The table lists the ionisation energy, minimum direct gap and electron affinity of 15 films with (010) faces. I calculated all values with SCAN in VASP 6.6.1. The crystal structures used here had been relaxed beforehand with PBEsol.

| crystal | crystal structure | film | ionisation energy (eV) | minimum direct gap (eV) | electron affinity (eV) |
|---|---|---|---|---|---|
| KIO3(010) | P2_1/m | 9.6 Å | 6.708 | 3.7 | 2.99 |
| Mg2SeS(010) | Pmmn | 5.3 Å | 5.533 | 3.2 | 2.51 |
| Na2Zn2S3(010) | P2_1/c | 7.1 Å | 5.044 | 2.9 | 2.11 |
| CdPbO2(010) | P2_1/m | 8.0 Å | 5.347 | 2.4 | 2.99 |
| CsI3(010) | Pnma | 6.8 Å | 5.978 | 2.3 | 3.75 |
| ZnCd2SeS2(010) | Imm2 | 6.1 Å | 5.729 | 2.0 | 3.71 |
| Zn3Hg2SeS4(010) | Imm2 | 4.0 Å | 5.546 | 1.8 | 3.74 |
| Rb2S(010) | Pnma | 5.0 Å | 2.215 | 1.6 | 0.69 |
| MgGeAs2(010) | Pna2_1 | 8.4 Å | 5.447 | 1.5 | 4.18 |
| GaIn4AsP4(010) | Cm | 8.2 Å | 5.399 | 1.5 | 3.93 |
| AlGa2In2As5(010) | Cm | 8.2 Å | 5.239 | 1.3 | 3.89 |
| Al2Ga3Sb4As(010) | Cm | 8.6 Å | 4.883 | 1.0 | 4.08 |
| Ge3TeSeS(010) | Cm | 7.9 Å | 4.987 | 0.9 | 4.12 |
| SiGe(010) | Ama2 | 22.2 Å, H-capped | 4.692 | 0.8 | 3.84 |
| NaLiSb2Se4(010) | Cm | 11.5 Å | 4.901 | 0.5 | 4.42 |

Where the minimum direct gap is larger, the ionisation energy is mostly higher too. An exception to this is Na2Zn2S3(010). Its minimum direct gap (2.9 eV) is larger than that of Zn3Hg2SeS4(010) (1.8 eV), yet its ionisation energy (5.044 eV) is lower than the 5.546 eV of Zn3Hg2SeS4(010). At the top of the ionisation energy range is KIO3(010) with 6.708 eV, and at the bottom is Rb2S(010) with 2.215 eV.